### Computed lattice thermal conductivity at 300 K and formation energy for crystals that contain scandium

The table below lists the lattice thermal conductivity at 300 K and formation energy of 14 crystals that contain scandium, all calculated with r2SCAN in VASP 6.6.1.

| crystal | structure | lattice thermal conductivity at 300 K (W/(m K)) | formation energy (eV/atom) |
|---|---|---|---|
| ScIn2N3 | Immm | 13.3 | -0.67 |
| ScAlIn2N4 | P2/m | 4.9 | -0.77 |
| ScGa5N6 | P-4m2 | 80.4 | -0.84 |
| YScIn2N4 | P2/m | 8.5 | -1.01 |
| LuScIn2N4 | P2/m | 11.0 | -1.03 |
| Sc2AlIn2N5 | R-3m | 7.8 | -1.08 |
| ScAl2InN4 | P2/m | 14.6 | -1.16 |
| ScAl2GaN4 | P2/m | 12.8 | -1.29 |
| ScAl2N3 | Immm | 14.6 | -1.63 |
| LaSc3N4 | P-43m | 23.6 | -1.70 |
| Y3Sc2InN6 | P-3m1 | 10.1 | -1.71 |
| CsScSe2 | R-3m | 2.8 | -1.84 |
| LuSc3N4 | P-43m | 37.6 | -1.84 |
| MgScNO | P4/mmm | 26.8 | -2.54 |

The lattice thermal conductivity at 300 K ranges from 2.8 W/(m K) for CsScSe2 up to 80.4 W/(m K) for ScGa5N6. We looked for a connection between the formation energy and the lattice thermal conductivity at 300 K in these data, but there is no clear one. The mean lattice thermal conductivity at 300 K is 10.0 W/(m K) among the 7 crystals that contain indium, compared with 28.4 W/(m K) among the rest.